**Films with (001) faces: computed ionisation energy and minimum direct gap**

The table lists 10 films with (001) faces. For each, it gives the ionisation energy and minimum direct gap. The values were calculated with PBE+D3(BJ) in GPAW. A prior relaxation with PBEsol supplied the crystal structures.

| crystal | crystal structure | film | ionisation energy (eV) | minimum direct gap (eV) |
|---|---|---|---|---|
| NaPF6(001) | Fm-3m | 11.7 Å | 9.334 | 7.13 |
| LiF(001) | rock salt | 10.0 Å | 7.623 | 6.93 |
| CaBr2(001) | Pnnm | 10.8 Å | 6.305 | 4.30 |
| SiO2(001) | P4_12_12 | 7.0 Å | 8.044 | 3.66 |
| SiGeO4(001) | P2_1/c | 9.4 Å | 6.947 | 2.49 |
| GeSnO4(001) | P2_1/c | 9.8 Å | 7.508 | 0.92 |
| GaInO3(001) | C2/m | 11.8 Å | 6.528 | 0.60 |
| GeO2(001) | rutile | 11.6 Å | 6.687 | 0.53 |
| Na2CdSnS4(001) | I-42m | 9.9 Å | 6.119 | 0.45 |
| LiSbS2(001) | C2/c | 8.2 Å | 4.333 | 0.45 |

Ionisation energy and minimum direct gap tended to rise together. A higher ionisation energy usually came with a larger minimum direct gap. An exception appeared with GeSnO4(001). Its ionisation energy of 7.508 eV exceeded the 6.305 eV of CaBr2(001). Its minimum direct gap of 0.92 eV was nonetheless smaller than that of CaBr2(001), which was 4.30 eV.

Of all the crystals, NaPF6(001) reached the highest ionisation energy: 9.334 eV. LiSbS2(001) had the lowest ionisation energy: 4.333 eV. By ionisation energy, LiF(001) and GeSnO4(001) were almost twins, with 7.623 eV and 7.508 eV. By minimum direct gap they were not, with 6.93 eV and 0.92 eV.